This page collects the calculated outward shift of the neighbours and defect formation energy of 13 silicon vacancies in crystals that contain silicon, obtained with r2SCAN in VASP.

| crystal | crystal structure | defect | mean outward shift of neighbours (Å) | defect formation energy (eV) |
|---|---|---|---|---|
| Si5Sn3 | P3m1 | Si vacancy (site 4 of 5), cell of 31 atoms | −0.488 | −0.1 |
| ZrHfTi2Si8 | Pm | Si vacancy (site 6 of 8), cell of 23 atoms | −0.046 | 1.0 |
| Si2GeSn | P3m1 | Si vacancy (next to 1 Ge and 3 Sn), cell of 35 atoms | −0.300 | 1.4 |
| Pd6Si2Ge | P-62m | Si vacancy, cell of 26 atoms | 0.040 | 1.6 |
| NiSi | Pnma | Si vacancy, cell of 31 atoms | 0.007 | 1.8 |
| Ti5V3Si8 | Cmmm | Si vacancy (next to 4 Si, 6 Ti and 2 V), cell of 31 atoms | −0.013 | 1.9 |
| Si4GeSn | C222_1 | Si vacancy (next to 2 Ge and 2 Sn), cell of 23 atoms | −0.182 | 2.1 |
| W3MoSi7Ge | Pm | Si vacancy (site 6 of 7), cell of 23 atoms | −0.018 | 2.9 |
| Si14GeSn | P-42m | Si vacancy (site 3 of 5), cell of 31 atoms | 0.847 | 3.0 |
| SiP2 | Pa-3 | Si vacancy, cell of 23 atoms | −0.054 | 3.0 |
| VSiC2 | P3m1 | Si vacancy (site 1 of 2), cell of 31 atoms | 0.240 | 6.2 |
| Si7SnC8 | Pm | Si vacancy (site 5 of 7), cell of 31 atoms | 0.323 | 6.7 |
| Si3GeO8 | Cmmm | Si vacancy (site 2 of 2), cell of 23 atoms | 0.109 | 15.1 |

In most cases, a crystal with a higher defect formation energy also has a larger outward shift of the neighbours. The Si vacancy in SiP2 goes against this: its defect formation energy is higher than that of the Si vacancy in Pd6Si2Ge (3.0 eV against 1.6 eV), yet its outward shift of the neighbours is smaller (−0.054 Å against 0.040 Å). The Si vacancy in Si14GeSn tops the table in outward shift of the neighbours with 0.847 Å, while the Si vacancy in Si5Sn3 is at the bottom with −0.488 Å.

Each defect is neutral, and its energy counts atoms as exchanged with the pure elements.